### Elemental crystals: Poisson's ratio and Fermi velocity

Listed below are 10 elemental crystals together with their Poisson's ratio and Fermi velocity. All values were obtained from SCAN calculations performed in VASP.

```
crystal  structure  Poisson's ratio  mean Fermi velocity (×10⁵ m/s)
Rh             fcc           0.2548                           6.598
Ni             fcc           0.2909                           3.612
W              bcc           0.2923                           8.905
Mo             bcc           0.2937                           8.528
Cu             fcc           0.3341                          11.462
Ti             fcc           0.3470                           3.513
Ag             fcc           0.3696                          14.753
Ta             bcc           0.3708                           6.391
Ag             bcc           0.4117                          14.339
Pt             fcc           0.4427                           4.759
```

Values of the Poisson's ratio lie between 0.2548, for Rh, and 0.4427, for Pt. The values of the Fermi velocity and of the Poisson's ratio appear unrelated across these crystals.